Crystals of space group C2, bulk modulus and shear modulus

Below are bulk modulus and shear modulus of 15 crystals of space group C2, calculated with SevenNet-l3i5 using SevenNet.

| crystal | bulk modulus (GPa) | shear modulus (GPa) |
|---|---|---|
| Sc2GaInSi4O14 | 152.6 | 63.0 |
| ScIn3Si4O14 | 151.8 | 62.1 |
| Al4Ga8C3 | 53.7 | 14.8 |
| Cs2AlGaS4 | 12.2 | 5.7 |
| V2MnCuO7 | 50.3 | 23.1 |
| Nb4As3P | 177.3 | 80.1 |
| Si2Te3S | 15.0 | 9.9 |
| Sc4Se2SO3 | 97.1 | 27.5 |
| VSn3Se2S6 | 33.5 | 16.7 |
| K4IrRuO6 | 93.7 | 35.0 |
| Zr3Hf3Ti2O16 | 180.8 | 49.7 |
| MgGa2Se2S2 | 35.0 | 18.5 |
| Hf2Ta3WC6 | 284.0 | 147.3 |
| Si3SnO8 | 11.3 | 23.4 |
| ScAlN2O8 | 26.7 | 19.6 |

A higher shear modulus usually goes with a higher bulk modulus. One exception is Si3SnO8. Its shear modulus is higher than that of Al4Ga8C3 (23.4 GPa vs 14.8 GPa), but its bulk modulus is lower (11.3 GPa vs 53.7 GPa). Mean bulk modulus: 38.6 GPa for the 5 crystals that contain sulfur, 118.2 GPa for the others.